# Minimum direct gap and effective electron mass of crystals that contain aluminium: calculated values

The values in the table are the minimum direct gap and effective electron mass of 7 crystals that contain aluminium, each calculated with PBE+SOC in GPAW. Before these calculations, the crystal structures had been relaxed with PBEsol.

```
crystal    structure  minimum direct gap (eV)  electron mass (mₑ)
LaAlInN3        P3m1                     0.70                0.47
Al2AsP           R3m                     2.14                0.32
AlGa2BN4       P-42m                     2.99                0.29
AlGaInN3        P3m1                     2.05                0.28
ScAlGa2N4      P-42m                     2.98                0.27
Al3SbAs2        P3m1                     0.49                0.10
AlGa2As3          Cm                     0.73                0.06
```

The largest effective electron mass belonged to LaAlInN3 (0.47 mₑ), the smallest to AlGa2As3 (0.06 mₑ). There was no obvious pattern connecting the effective electron mass to the minimum direct gap in this set. Averaged over the 4 crystals that contain nitrogen, the effective electron mass came to 0.33 mₑ. For the others it was 0.16 mₑ.